# Computed maximum gap near the Fermi level and maximum atomic spin moment of point defects in crystals that contain nitrogen

The following 8 point defects in crystals that contain nitrogen were calculated with HSE06 in the unnamed plane-wave code, and the table reports their maximum gap near the Fermi level and maximum atomic spin moment. Before these calculations, all structures were relaxed with PBE.

\begin{tabular}{lrrrr}
\hline
crystal & crystal structure & defect & max. gap near the Fermi level (eV) & max. spin moment of an atom (μB) \\
\hline
ScAlIn2N4 & P-42m & 12.5\% Cd & 1.5 & 0.2 \\
AlN & P6\_3/mmc & N interstitial, cell of 49 atoms & 2.4 & 0.2 \\
Al5GaN6 & Cm & C-doped, cell of 36 atoms & 3.0 & 0.4 \\
Li3N & P6/mmm & C-doped, +1\% biaxial strain in the (0001) plane, cell of 32 atoms & 0.7 & 0.5 \\
Al2InN3 & Cmc2\_1 & In vacancy, cell of 47 atoms & 1.1 & 0.5 \\
AlIn3P3N & Amm2 & In vacancy (next to 1 N), cell of 31 atoms & 0.2 & 0.6 \\
AlGaIn4N6 & Cm & In vacancy (site 1 of 4), cell of 35 atoms & 0.6 & 0.6 \\
Y2AlGa2InN6 & P1 & Y vacancy (site 1 of 2), cell of 35 atoms & 1.0 & 0.6 \\
\hline
\end{tabular}

Crystals with a larger maximum gap near the Fermi level tend to have a smaller maximum atomic spin moment, although the trend is not without exceptions. One departure concerns C-doped Al5GaN6 and ScAlIn2N4 with 12.5% Cd. The maximum gap near the Fermi level is 3.0 eV for C-doped Al5GaN6 and 1.5 eV for ScAlIn2N4 with 12.5% Cd, while the maximum atomic spin moment is 0.4 μB and 0.2 μB respectively, so the maximum atomic spin moment of C-doped Al5GaN6 is larger despite the larger maximum gap near the Fermi level.